Calculated density, Young's modulus and volume per atom of crystals of space group Cm

The table contains 10 crystals of space group Cm. For each crystal it shows the density, Young's modulus and volume per atom, calculated with SevenNet-0 in SevenNet 0.13.0.

| crystal | density (g/cm³) | Young's modulus (GPa) | volume per atom (Å³) |
|---|---|---|---|
| Fe2CoPtB2 | 10.761 | 130 | 9.962 |
| Hf2TaNi2Si3 | 10.374 | 135 | 14.798 |
| Ni7PtSiGe7 | 8.566 | 81 | 13.842 |
| Sc3GaInN5 | 5.623 | 257 | 11.501 |
| Al5Cu4Ag | 5.582 | 62 | 14.785 |
| Si6Ge3Sn2C | 4.204 | 62 | 20.930 |
| Sc2InBN4 | 3.901 | 71 | 14.451 |
| AlGa3S6 | 3.631 | 68 | 19.594 |
| Cs3Mg3BrCl8 | 3.154 | 23 | 29.316 |
| Ti4SN4O | 2.852 | 50 | 17.211 |

Of all crystals in the table, Fe2CoPtB2 has the highest density and Ti4SN4O the lowest. As a rule of thumb for this table, the higher the density, the higher the Young's modulus. Not every pair of crystals follows it. Fe2CoPtB2 and Sc3GaInN5 do not follow this tendency. Fe2CoPtB2 has the higher density (10.761 g/cm³ against 5.623 g/cm³), but its Young's modulus is lower (130 GPa against 257 GPa). Sc3GaInN5 and Al5Cu4Ag have nearly the same density (5.623 g/cm³ and 5.582 g/cm³), but clearly different Young's moduli (257 GPa and 62 GPa). If we take the 3 crystals that contain silicon, their average density is 7.715 g/cm³. The remaining crystals average 5.072 g/cm³.